Crystals that contain aluminium: band gaps

This file holds band gaps for 10 crystals that contain aluminium. The values come from RPBE calculations run in PySCF 2.15.1. Before these calculations, all structures had been relaxed with PBEsol. The mean atomic mass is not a calculated result. It follows from the formula.

| crystal | structure | band gap (eV) | mean atomic mass (u) |
|---|---|---|---|
| NaAlH4 | P4_2/nmc | 4.22 | 9.00 |
| DyAl2 | cubic Laves | 0.00 | 72.15 |
| AlGaInN3 | P3m1 | 0.96 | 42.26 |
| AlGaPN | Pmm2 | 0.00 | 35.42 |
| ScAlN2 | P4/mmm | 0.74 | 24.99 |
| AlGaAsN | P3m1 | 0.00 | 46.41 |
| AlAgSeS | P-4 | 1.70 | 61.47 |
| Al3As2N | P3m1 | 0.00 | 40.80 |
| AlGaSbN | Pmm2 | 0.00 | 58.12 |
| AlInAsP | R3m | 0.86 | 61.92 |

For the 6 crystals that contain nitrogen, the band gap averages 0.28 eV. For the remaining crystals it averages 1.69 eV. The mean atomic mass does not follow the band gap in any clear way in these data.